The table below holds calculated values of density of states near the Fermi level, degree of spin polarisation near the Fermi level and maximum atomic spin moment for 8 crystals of space group P4mm. All of them come from LDA runs in VASP 6.6.1. All structures were relaxed with PBEsol before these calculations.

```
crystal      DOS within 0.2 eV of the Fermi level (states/eV per atom)  degree of spin polarisation (%)  max. spin moment of an atom (μB)
Cd2Co3Ni3N2                                                      0.753                             20.9                             0.988
Mn3In2Re3C2                                                      0.973                              7.5                             1.755
Mn2Ni3Pd3                                                        1.134                              4.0                             3.415
Mn2Ni3Ir3                                                        0.943                             19.1                             2.563
FeCo2Ni3                                                         1.184                             60.1                             2.311
Mn2Ni3Cu3                                                        0.385                             13.6                             3.353
MnFeNi3Pd3                                                       0.754                             30.8                             3.507
Mn2Ni3Pt3                                                        1.142                             24.2                             3.305
```

The maximum atomic spin moment ranges from 0.988 μB for Cd2Co3Ni3N2 to 3.507 μB for MnFeNi3Pd3. Knowing the density of states near the Fermi level tells us little about the maximum atomic spin moment here. Nearly equal densities of states near the Fermi level, 0.753 states/eV per atom for Cd2Co3Ni3N2 and 0.754 states/eV per atom for MnFeNi3Pd3, come with maximum atomic spin moments that differ clearly, 0.988 μB and 3.507 μB.